**A computational survey of transverse speed of sound, bulk modulus, shear modulus and formation energy in crystals that contain tantalum**

For 6 crystals that contain tantalum, the table lists the transverse speed of sound, bulk modulus, shear modulus and formation energy as computed with SevenNet-0. I ran all calculations in SevenNet.

| crystal | structure | transverse speed of sound (km/s) | bulk modulus (GPa) | shear modulus (GPa) | formation energy (eV/atom) |
|---|---|---|---|---|---|
| Ta3Nb2C5 | C2/m | 3.38 | 306.1 | 132.40 | -0.602 |
| Ba3TiTa2O9 | P-3m1 | 3.21 | 155.2 | 79.52 | -3.026 |
| Ba3Ti2TaO9 | P-3m1 | 3.41 | 145.9 | 79.19 | -3.100 |
| TaNbCo4 | Pmma | 2.23 | 205.4 | 55.11 | -0.215 |
| TaNb3Se8 | P2/m | 2.35 | 45.6 | 35.50 | -0.628 |
| TiTaW2 | Cmm2 | 1.42 | 202.2 | 29.86 | -0.121 |

I observe a tendency for the transverse speed of sound to increase along with the shear modulus, with some exceptions. An exception: Ta3Nb2C5 has a higher shear modulus than Ba3Ti2TaO9 (132.40 GPa against 79.19 GPa), yet its transverse speed of sound of 3.38 km/s is lower than the 3.41 km/s of Ba3Ti2TaO9.